Each row is one of 13 films that contain selenium, and the columns give its surface energy, band gap and density of states near the Fermi level as calculated with PBEsol using VASP 6.6.1.

```
crystal           crystal structure    film  surface energy (J/m²)  band gap (eV)  DOS within 0.2 eV of the Fermi level (states/eV per atom)
SbSe3(100)                   P4/mmm   8.7 Å                  0.117            0.0                                                      0.458
In2TeSe(11-20)                 R-3m   4.2 Å                  0.323            0.0                                                      0.470
SnTeSe(11-20)                  P3m1   6.2 Å                  0.406            0.0                                                      0.328
Ta4GaSe8(001)                 F-43m  15.5 Å                  0.412            0.0                                                      0.374
MnSe(001)                 rock salt   7.9 Å                  0.423            0.0                                                      0.396
KNi2Se2(101)                 I4/mmm   7.4 Å                  0.426            0.0                                                      0.999
CuSe2(100)                     Pnnm   5.0 Å                  0.525            0.0                                                      0.579
Pt2Te2SeS(11-20)               P3m1   3.9 Å                  0.676            0.0                                                      0.472
La2Co2Se2O3(100)             I4/mmm   4.0 Å                  0.722            0.0                                                      0.679
FeSe(10-10)               NiAs type   6.4 Å                  0.788            0.0                                                      1.245
Fe2TeSe(11-20)                P-6m2   7.8 Å                  0.793            0.0                                                      1.154
LuSe(110)                 rock salt   5.9 Å                  0.962            0.0                                                      0.598
Ta2Se(100)                   P4/nmm   5.0 Å                  2.001            0.0                                                      0.671
```

Compare the density of states near the Fermi level and surface energy columns: a higher density of states near the Fermi level tends to go with a higher surface energy. One pair that goes against it is KNi2Se2(101) (density of states near the Fermi level 0.999 states/eV per atom, surface energy 0.426 J/m²) and LuSe(110) (density of states near the Fermi level 0.598 states/eV per atom, surface energy 0.962 J/m²). KNi2Se2(101) has the higher density of states near the Fermi level, yet its surface energy is lower.